# Mean nearest-neighbour distance, minimum direct gap, effective electron mass and effective hole mass of crystals of space group Immm

Listed below are 7 crystals of space group Immm with their mean nearest-neighbour distance, minimum direct gap, effective electron mass and effective hole mass, all calculated with r2SCAN using VASP.

```
crystal,mean nearest-neighbour distance (Å),minimum direct gap (eV),electron mass (mₑ),hole mass (mₑ)
ZnPb2S3,2.681,1.48,0.3,0.3
CaS2,2.376,1.98,0.3,0.5
ScIn2N3,2.285,1.75,0.2,0.5
AlIn2N3,2.167,1.72,0.2,0.5
Na2NiO2,2.047,1.68,1.3,3.5
GeSn3O8,1.965,1.72,0.2,1.4
HfTiSi2O8,1.833,1.84,0.9,1.7
```

The values of mean nearest-neighbour distance span from 2.681 Å for ZnPb2S3 down to 1.833 Å for HfTiSi2O8. As a tendency, the mean nearest-neighbour distance and the effective hole mass move in opposite directions. Na2NiO2 has a larger mean nearest-neighbour distance than GeSn3O8, 2.047 Å against 1.965 Å. Its effective hole mass is nevertheless larger, 3.5 mₑ against 1.4 mₑ.